## Computed density, volume per atom, formation energy and bulk modulus for crystals that contain nitrogen

Using PBE+D3(BJ) in the unnamed code, we calculated the density, volume per atom, formation energy and bulk modulus of 9 crystals that contain nitrogen, and the results are listed below.

```
crystal,structure,density (g/cm³),volume per atom (Å³),formation energy (eV/atom),bulk modulus (GPa)
Al4B4As3PN4,P-6m2,3.269,14.70,-0.24,80.11
AlBAsN,P-6m2,3.526,14.92,-0.17,79.03
Ti4BrN4Cl3,Fmm2,3.532,16.99,-1.59,46.19
Zr2TiSnN4Cl4,Fmm2,3.987,18.98,-1.36,39.75
GaBAsN,P-6m2,4.462,15.77,0.18,73.12
AlBSbN,P-6m2,4.466,16.13,0.33,74.06
Zn2NCl,R3m,4.527,16.53,-0.31,49.02
YGaN2,P-4m2,5.300,14.62,-0.85,132.57
BiSbN2F2,C2/c,7.351,14.94,-0.72,66.58
```

Knowing the formation energy of a crystal in this set tells you little about its density.